**Band gaps of crystals of space group P2_1 that contain oxygen, computed values**

For 15 crystals of space group P2_1 that contain oxygen, the band gaps given here were obtained from r2SCAN calculations carried out with VASP. Before these calculations, all structures were relaxed with PBE. Unlike the other columns, the mean atomic mass is derived from the formula rather than calculated.

| crystal | mean atomic mass (u) | band gap (eV) |
|---|---|---|
| HfNbO4 | 55.90 | 0.00 |
| HfWO4 | 71.05 | 0.00 |
| TiGeO4 | 30.75 | 4.50 |
| YNbO4 | 40.97 | 3.27 |
| AlPO4 | 20.33 | 6.05 |
| CsSbH2O4 | 40.09 | 3.24 |
| ZrHfO4 | 55.62 | 4.21 |
| CsPH2O4 | 28.74 | 5.70 |
| YTaO4 | 55.64 | 3.58 |
| ZrTiO4 | 33.85 | 2.94 |
| ZrSiO4 | 30.55 | 4.96 |
| SiPbO4 | 49.88 | 1.38 |
| LuNbO4 | 55.31 | 3.15 |
| TiSiO4 | 23.32 | 4.03 |
| HfTiO4 | 48.39 | 2.91 |

The mean atomic mass and the band gap tend to move in opposite directions: where the mean atomic mass is higher, the band gap is mostly smaller. This is not without exceptions. ZrHfO4, whose mean atomic mass of 55.62 u is higher than that of ZrTiO4 (33.85 u), has a band gap of 4.21 eV, which is larger than the 2.94 eV of ZrTiO4. Similar mean atomic masses, 55.90 u for HfNbO4 and 55.64 u for YTaO4, go here with distinctly different band gaps, 0.00 eV and 3.58 eV.